**Computed density of states near the Fermi level and work function for a set of films that contain zirconium**

The table lists the density of states near the Fermi level and work function of 11 films that contain zirconium, all calculated with PBE in GPAW.

```
crystal          crystal structure                     film  DOS within 0.2 eV of the Fermi level (states/eV per atom)  work function (eV)
Zr3Pt2Si5(010)                   –  10 Å, Pt at the surface                                                       0.48               5.014
ZrTaB2(10-10)                 R-3m                    4.8 Å                                                       0.68               4.435
ZrHf2TaSi4(010)                  –  11 Å, Ta at the surface                                                       0.65               4.400
ZrGa3(100)                  I4/mmm                   10.0 Å                                                       0.40               3.997
Zr2TiVSi4(100)                   –    8 Å, V at the surface                                                       0.64               3.927
ZrHfSi2(010)                Pmc2_1                   15.9 Å                                                       0.57               3.860
Zr2CuOs(110)                P4/mmm                    4.6 Å                                                       0.93               3.860
ZrBrCl(100)                 P4/nmm                   11.6 Å                                                       0.89               3.813
Zr2CO(10-10)                  R-3m                    4.7 Å                                                       0.67               3.766
ZrHfNiP(010)                P2_1/m                    3.6 Å                                                       1.17               3.576
MgZr3Hf2(11-20)                  –  10 Å, Mg at the surface                                                       1.09               3.282
```

Of all entries, Zr3Pt2Si5(010) shows the largest work function and MgZr3Hf2(11-20) the smallest work function. Crystals with a larger work function mostly have a lower density of states near the Fermi level.

The tendency does not hold for ZrTaB2(10-10) and ZrHfSi2(010). The work function of ZrTaB2(10-10) is larger (4.435 eV against 3.860 eV), but its density of states near the Fermi level is higher (0.68 states/eV per atom against 0.57 states/eV per atom). The work function hardly separates ZrHfSi2(010) from ZrBrCl(100) (3.860 eV against 3.813 eV). Their densities of states near the Fermi level, 0.57 states/eV per atom and 0.89 states/eV per atom, differ clearly. For the work function, the mean is 4.300 eV over the 4 crystals that contain silicon and 3.818 eV over all others.